# Crystals with the rock-salt structure that contain phosphorus: calculated density and mean nearest-neighbour distance

The table lists the density and mean nearest-neighbour distance of 6 crystals with the rock-salt structure that contain phosphorus, calculated with LDA in GPAW 26.7.0. Densities calculated with LDA are usually slightly too high, because its volumes are slightly smaller than measured.

```
crystal  density (g/cm³)  mean nearest-neighbour distance (Å)
LaP                  5.4                                2.971
ScP                  3.6                                2.600
AlP                  3.1                                2.504
YP                   4.6                                2.777
TaP                 11.4                                2.492
ZrP                  5.8                                2.599
```

Ordering the crystals by density does not produce a recognizable trend in the mean nearest-neighbour distance. Along the series ScP 2.600 Å, YP 2.777 Å, LaP 2.971 Å, each step down the group raises the mean nearest-neighbour distance. LaP has the largest mean nearest-neighbour distance in the table, and TaP has the smallest mean nearest-neighbour distance.